**Densities of states near the Fermi level for a set of crystals that contain titanium**

The following values of densities of states near the Fermi level were calculated for 19 crystals that contain titanium with r2SCAN+SOC, using the unnamed plane-wave code. The crystal structures had been relaxed beforehand with r2SCAN. The mean atomic mass is derived from the formula of each crystal and is not a calculated quantity.

```
crystal	structure	DOS within 0.2 eV of the Fermi level (states/eV per atom)	mean atomic mass (u)
TiMoC	R3m	0.68	51.9
Ti2VCN2	I4mm	0.45	31.1
TiTaGe	I4/mmm	0.51	100.5
TiAlN	I-4m2	0.60	29.6
TiSe	NiAs type	0.65	63.4
TiAu4	I4/m	0.63	167.1
Ti2MoGe2	P4/mbm	0.35	67.4
ZrTiN2	P4/mmm	0.41	41.8
Ti2Pd	I4/mmm	0.59	67.4
TiTa4Mo5	P4/mmm	0.89	125.1
Ti2GaC	P6_3/mmc	0.33	44.4
TiSiN	I-4m2	0.70	30.0
Ti3NbCN3	P4mm	0.39	36.3
ZrTiMo2N4	P4mm	0.61	48.4
TiW7	Cmmm	0.52	166.8
Zr3Ti3SiGe2	P-62m	0.56	65.6
Ti2NbCN2	I4mm	0.31	38.1
Ti3Sb	P6_3/mmc	1.32	66.3
TiWO4	I-4m2	0.30	49.3
```

The highest density of states near the Fermi level in the table belongs to Ti3Sb, at 1.32 states/eV per atom. The lowest density of states near the Fermi level belongs to TiWO4, at 0.30 states/eV per atom. Sorting by the density of states near the Fermi level does not bring the mean atomic mass into any recognizable order.